Calculations with PBEsol in VASP 6.6.1 give the volume per atom, formation energy and density of the 13 crystals that contain phosphorus shown in the table. Unlike the other quantities, the mean atomic mass is taken from the formula rather than calculated.

```
crystal      structure  volume per atom (Å³)  formation energy (eV/atom)  density (g/cm³)  mean atomic mass (u)
WP            wurtzite                15.862                        0.07           11.244                   107
Nb2AsP            Imm2                16.332                       −0.92            7.415                    73
Cd3SbP            Pmm2                26.271                        0.07            6.194                    98
In2B5Sb5P2          Cm                18.701                        0.34            6.053                    68
La2PN           P4/nmm                23.281                       −1.35            5.756                    81
CdAsP       I2_12_12_1                23.133                       −0.05            5.224                    73
CaZrPI             R3m                24.493                       −1.17            4.901                    72
Ga7AsP6            R3m                20.429                       −0.39            4.348                    53
CdP4            P2_1/c                20.096                       −0.08            3.905                    47
Al3In2AsP4         R3m                22.834                       −0.38            3.704                    51
Al3Sb2AsP4         R3m                24.643                       −0.09            3.526                    52
Rb3La2P3          R-3m                43.464                       −0.40            2.995                    78
Al4P3N           P-43m                17.366                       −0.64            2.568                    27
```

The highest density, 11.244 g/cm³, belongs to WP, the lowest, 2.568 g/cm³, to Al4P3N. Crystals with a higher mean atomic mass generally have a higher density. Although the mean atomic mass of Rb3La2P3 is higher than that of In2B5Sb5P2 (78 u against 68 u), its density is lower (2.995 g/cm³ against 6.053 g/cm³). Rb3La2P3 is less dense than In2B5Sb5P2 despite its heavier atoms, because they take up more room, with a volume per atom of 43.464 Å³ against 18.701 Å³. A second deviation occurs between La2PN and Nb2AsP, where the higher mean atomic mass belongs to La2PN (81 u against 73 u) but the density of La2PN, 5.756 g/cm³, is lower than that of Nb2AsP, 7.415 g/cm³. More room per atom, 23.281 Å³ in La2PN against 16.332 Å³ in Nb2AsP, accounts for the lower density of La2PN, despite its heavier atoms. The mean density is 3.266 g/cm³ for the 3 crystals that contain aluminium and 5.803 g/cm³ for the remainder.